The table lists the minimum optical phonon frequency and maximum zone-centre phonon frequency without LO shift of 11 crystals that contain aluminium. We calculate all values with MACE-MPA-0 in MACE.

| crystal | min. optical phonon at Γ (cm⁻¹) | max. phonon at Γ, no LO shift (cm⁻¹) |
|---|---|---|
| ScAlO3 (R3c) | 224.8 | 694 |
| AlNiRu (P3m1) | 116.9 | 335 |
| Al2CoCu (Cmme) | 108.5 | 471 |
| ZrAl5C6 (C2/m) | 104.7 | 648 |
| La2MnAl8 (P4/mmm) | 91.3 | 304 |
| Al2Ga2CoAu (R-3m) | 77.8 | 287 |
| AlPd2Si2 (P-3m1) | 57.1 | 270 |
| Al3InAg2 (Fmm2) | 49.8 | 245 |
| TaAlAgIr (F-43m) | 44.7 | 223 |
| Al2Ir (I4_1/amd) | 24.6 | 343 |
| AlAgSn (I4mm) | -33.2 | 169 |

The maximum zone-centre phonon frequency without LO shift ranges from 169 cm⁻¹ for AlAgSn to 694 cm⁻¹ for ScAlO3. The maximum zone-centre phonon frequency without LO shift and the minimum optical phonon frequency follow a common trend: where the maximum zone-centre phonon frequency without LO shift is higher, the minimum optical phonon frequency is usually higher too. One exception is Al2Ir: its maximum zone-centre phonon frequency without LO shift is higher than that of Al2Ga2CoAu (343 cm⁻¹ against 287 cm⁻¹), yet its minimum optical phonon frequency is lower (24.6 cm⁻¹ against 77.8 cm⁻¹). For the 3 entries that contain silver, the average maximum zone-centre phonon frequency without LO shift comes to 212 cm⁻¹, while the remaining entries average 419 cm⁻¹.

Negative values in the table stand for imaginary frequencies. Where one appears, the structure does not remain stable in this form.